The table collects the calculated formation energy and Poisson's ratio of 17 crystals that contain arsenic, obtained with PET-OMAD-S+D3(BJ) as implemented in UPET.

```
crystal           structure  formation energy (eV/atom)  Poisson's ratio
Al2BSbAs2             I-4m2                      0.1001           0.2931
Ga6As5P                P3m1                     −0.2766           0.2694
In6Sb2As3P             P31m                     −0.0710           0.3230
Al3GaIn2Sb2As4           C2                     −0.1539           0.3124
Zn2SiGeAs4              I-4                     −0.0956           0.2679
As2Te2S                 R3m                     −0.0603           0.3360
Al5As2P3               Imm2                     −0.4475           0.2903
GaAs            zinc blende                     −0.2666           0.2700
Al2In2SbAs2P             P1                     −0.1845           0.3029
In5As2P3               Imm2                     −0.1396           0.3076
Al4SbAsP2                Cm                     −0.3123           0.3010
Al3AsPN                P3m1                     −0.4769           0.3311
Sr2Ca2AsPBr2         I4/mmm                     −1.6373           0.2544
Mg4AsBr5              P-62m                     −1.3130           0.3876
Al2GaSbAs2            I-4m2                     −0.1941           0.2843
AlGaInSbAs2              C2                     −0.1480           0.3113
In6SbAs2P3             P31m                     −0.0943           0.3231
```

The Poisson's ratio is highest for Mg4AsBr5 (0.3876) and lowest for Sr2Ca2AsPBr2 (0.2544). No clear relation between Poisson's ratio and formation energy is apparent in this table.